## Computed formation energy and band gap of crystals that contain sulfur

For 8 crystals that contain sulfur, the formation energy and band gap were calculated with PBE using VASP, and the results are collected in the table. The mean atomic mass was derived from the formula of each crystal rather than calculated.

\begin{tabular}{lrrr}
\hline
crystal & formation energy (eV/atom) & mean atomic mass (u) & band gap (eV) \\
\hline
Sc2GeTe2S2 (Imm2) & -1.000 & 68.84 & 0.00 \\
NaCu4SO3 (P3m1) & -0.443 & 39.69 & 0.00 \\
Y2Se2S (P-6m2) & -1.721 & 73.56 & 0.91 \\
Ge6SeS5 (C2/m) & -0.197 & 56.25 & 0.00 \\
ZrTiS4 (Pmmn) & -1.307 & 44.56 & 0.59 \\
Sn3Te2S (P3m1) & -0.308 & 107.23 & 0.00 \\
VSn3S8 (R-3m) & -0.418 & 55.30 & 0.00 \\
Y2BeP2S (P-6m2) & -1.045 & 46.81 & 1.01 \\
\hline
\end{tabular}

Of the crystals in the table, Ge6SeS5 had the highest formation energy, at -0.197 eV/atom, and Y2Se2S the lowest formation energy, at -1.721 eV/atom. The band gap and the formation energy mostly ran in opposite directions: crystals with a larger band gap generally showed a lower formation energy. Against this tendency, Y2BeP2S had a larger band gap than Y2Se2S (1.01 eV against 0.91 eV) but a formation energy that was higher (-1.045 eV/atom against -1.721 eV/atom).